## Crystals of three elements and their band gaps

We calculated the band gaps of 10 crystals of three elements with revPBE+D3(BJ), using Quantum ESPRESSO, and collected the results in the table. Before these calculations, the structures had been relaxed with a different method, PBE+D3(BJ). You can get the mean atomic mass from the formula alone, without any calculation of the crystal.

| crystal | structure | mean atomic mass (u) | band gap (eV) |
|---|---|---|---|
| SbSI | P2_1/m | 93.6 | 1.387 |
| SnSeS | P1 | 76.6 | 0.765 |
| K2AuF5 | Cmcm | 46.3 | 0.699 |
| SnSeS | P2_1/m | 76.6 | 0.681 |
| Bi3SbTe6 | R3m | 151.4 | 0.190 |
| Bi7AsTe4 | P3m1 | 170.7 | 0.000 |
| La2TeI2 | R-3m | 131.8 | 0.000 |
| Cu3AgO8 | Amm2 | 35.5 | 0.000 |
| LiSbSe2 | P4/nmm | 71.7 | 0.000 |
| Bi7AsSe4 | P3m1 | 154.5 | 0.000 |

Averaged over the 3 crystals that contain sulfur, the band gap is 0.944 eV. The remaining crystals average 0.127 eV. The mean atomic mass does not follow the band gap in any clear way here.